Here are density, mean nearest-neighbour distance and formation energy for 12 crystals that contain lithium. All values come from PBE calculations run in VASP.

| crystal | structure | density (g/cm³) | mean nearest-neighbour distance (Å) | formation energy (eV/atom) |
|---|---|---|---|---|
| NaLiSO4 | P6_3 | 2.22 | 1.68 | −1.8496 |
| Li2Si2O5 | Ccc2 | 2.37 | 1.70 | −2.6486 |
| Li2ZnSi2O6 | P2 | 2.71 | 1.72 | −2.3963 |
| LiH | rock salt | 0.83 | 2.00 | −0.4187 |
| Li2HfF6 | P-31m | 4.97 | 2.03 | −3.4839 |
| LiZnBe2Al2 | Pm | 2.69 | 2.33 | 0.2222 |
| LiScS2 | R3m | 2.06 | 2.40 | −1.5241 |
| LiZnAl4Fe2Ni4 | Pm | 6.12 | 2.47 | −0.3725 |
| Li3Ti2Zn3 | P4mm | 4.04 | 2.66 | 0.0826 |
| LiPdPt6 | P4/mmm | 17.75 | 2.74 | −0.2199 |
| Li4CdPdPb2 | R3m | 7.13 | 2.80 | −0.3522 |
| Li4Mg8Ga3Ag | Pm-3m | 3.02 | 2.87 | −0.2064 |

Of all crystals in the table, LiZnBe2Al2 has the highest formation energy (0.2222 eV/atom) and Li2HfF6 the lowest formation energy (−3.4839 eV/atom). Roughly speaking, formation energy follows mean nearest-neighbour distance: a larger mean nearest-neighbour distance mostly goes with a higher formation energy. Compare Li4CdPdPb2 with LiZnBe2Al2: mean nearest-neighbour distance is 2.80 Å and 2.33 Å, formation energy is −0.3522 eV/atom and 0.2222 eV/atom. So Li4CdPdPb2 has the larger mean nearest-neighbour distance but the lower formation energy. LiH and Li2HfF6 sit side by side in mean nearest-neighbour distance, at 2.00 Å and 2.03 Å, but come apart in formation energy, at −0.4187 eV/atom and −3.4839 eV/atom.

Volumes from PBE usually come out slightly larger than measured, which makes the densities slightly too low.